Calculations with SevenNet-l3i5 in SevenNet 0.13.0 gave the formation energy and Debye temperature of 7 crystals that contain nitrogen shown in the table.

| crystal | formation energy (eV/atom) | elastic Debye temperature (K) |
|---|---|---|
| YScIn2N4 (P2/m) | −0.786 | 487.2 |
| Ti3C2N (I4/mmm) | −1.220 | 881.8 |
| HfMo2N3 (P-3m1) | −0.719 | 461.1 |
| Zr2Hf4C3N3 (Pm) | −1.423 | 507.0 |
| WN (wurtzite) | −0.130 | 340.2 |
| Ta2Nb3N5 (C2/m) | −0.932 | 410.1 |
| TaNbN (P3m1) | −0.811 | 383.1 |

Among the crystals listed, formation energy is highest for WN and lowest for Zr2Hf4C3N3, with −0.130 eV/atom and −1.423 eV/atom respectively. Debye temperature and formation energy tend to move in opposite directions across the table.

YScIn2N4 and Ta2Nb3N5 do not follow this tendency. The Debye temperature of YScIn2N4 is higher (487.2 K vs. 410.1 K), yet its formation energy is higher than that of Ta2Nb3N5 (−0.786 eV/atom vs. −0.932 eV/atom). A further exception is HfMo2N3, which has the higher Debye temperature (461.1 K against 383.1 K for TaNbN), yet its formation energy is higher than that of TaNbN (−0.719 eV/atom against −0.811 eV/atom).